For 12 crystals of space group P4/nmm that contain arsenic, density, formation energy and lattice parameter a were calculated with LDA, using VASP 6.6.1. The mean atomic mass is not a calculated result. It follows from the formula.

```json
[
  {"crystal": "CoWAs", "density (g/cm³)": 13.48, "formation energy (eV/atom)": 0.02, "a (Å)": 3.596, "mean atomic mass (u)": 105.90},
  {"crystal": "CoRuAs", "density (g/cm³)": 10.38, "formation energy (eV/atom)": -0.14, "a (Å)": 3.579, "mean atomic mass (u)": 78.31},
  {"crystal": "TaSiAs", "density (g/cm³)": 10.06, "formation energy (eV/atom)": -0.59, "a (Å)": 3.464, "mean atomic mass (u)": 94.65},
  {"crystal": "LuFeAsO", "density (g/cm³)": 9.68, "formation energy (eV/atom)": -2.12, "a (Å)": 3.757, "mean atomic mass (u)": 80.43},
  {"crystal": "MnCoAs", "density (g/cm³)": 8.68, "formation energy (eV/atom)": -0.22, "a (Å)": 3.516, "mean atomic mass (u)": 62.93},
  {"crystal": "CrCoAs", "density (g/cm³)": 8.56, "formation energy (eV/atom)": -0.16, "a (Å)": 3.513, "mean atomic mass (u)": 61.95},
  {"crystal": "NdFeAsO", "density (g/cm³)": 8.09, "formation energy (eV/atom)": -1.97, "a (Å)": 3.868, "mean atomic mass (u)": 72.75},
  {"crystal": "LaFeAsO", "density (g/cm³)": 7.27, "formation energy (eV/atom)": -2.05, "a (Å)": 3.939, "mean atomic mass (u)": 71.42},
  {"crystal": "YFeAsO", "density (g/cm³)": 6.74, "formation energy (eV/atom)": -2.08, "a (Å)": 3.821, "mean atomic mass (u)": 58.92},
  {"crystal": "BaCdAsF", "density (g/cm³)": 6.58, "formation energy (eV/atom)": -1.99, "a (Å)": 4.333, "mean atomic mass (u)": 85.92},
  {"crystal": "ScFeAsO", "density (g/cm³)": 6.11, "formation energy (eV/atom)": -1.94, "a (Å)": 3.681, "mean atomic mass (u)": 47.93},
  {"crystal": "LiBeAs", "density (g/cm³)": 3.67, "formation energy (eV/atom)": -0.52, "a (Å)": 3.682, "mean atomic mass (u)": 30.29}
]
```

A lower formation energy is mostly found in crystals whose lattice parameter a is larger. An exception: CoWAs has a larger lattice parameter a than TaSiAs (3.596 Å against 3.464 Å), while its formation energy is higher (0.02 eV/atom against -0.59 eV/atom). BaCdAsF and LuFeAsO likewise go against the tendency. The lattice parameter a of BaCdAsF is larger (4.333 Å against 3.757 Å), and still its formation energy is higher (-1.99 eV/atom against -2.12 eV/atom). ScFeAsO and LiBeAs have nearly the same lattice parameter a, 3.681 Å and 3.682 Å, but their formation energy differs clearly: -1.94 eV/atom against -0.52 eV/atom. Averaged over the 4 crystals that contain cobalt, the lattice parameter a is 3.551 Å. The remaining crystals average 3.818 Å. BaCdAsF has the largest lattice parameter a in the table, 4.333 Å, and TaSiAs the smallest, 3.464 Å.